### Band gap, volume per atom and formation energy of crystals that contain oxygen

Below are 7 crystals that contain oxygen. For each, the band gap, volume per atom and formation energy are given. The values come from PBE calculations in GPAW 26.7.0.

```
crystal    structure  band gap (eV)  volume per atom (Å³)  formation energy (eV/atom)
NbV2MoO8        Cmmm          0.000                  10.9                       -2.28
NbWO4           Cmmm          0.000                  11.6                       -2.18
MoGeH2O6         R-3          1.473                   8.2                       -1.21
K3Cr2AgO8      P-3m1          2.273                  16.7                       -1.78
LaCuO2          R-3m          2.542                  18.5                       -2.29
Ca2ZrTiO6       Pmm2          2.988                  13.7                       -3.13
ZrGeO4        P2_1/m          3.659                  12.0                       -2.43
```

The formation energy ranges from -3.13 eV/atom for Ca2ZrTiO6 to -1.21 eV/atom for MoGeH2O6. In most cases a higher formation energy goes with a smaller band gap. This is a tendency, not a law.

Not every pair fits. For K3Cr2AgO8 the formation energy is -1.78 eV/atom and the band gap is 2.273 eV. For NbV2MoO8 they are -2.28 eV/atom and 0.000 eV. The band gap of K3Cr2AgO8 is larger, although its formation energy is higher. Compare NbV2MoO8 and LaCuO2. Formation energy: -2.28 eV/atom and -2.29 eV/atom. Band gap: 0.000 eV and 2.542 eV. Similar formation energy, different band gap.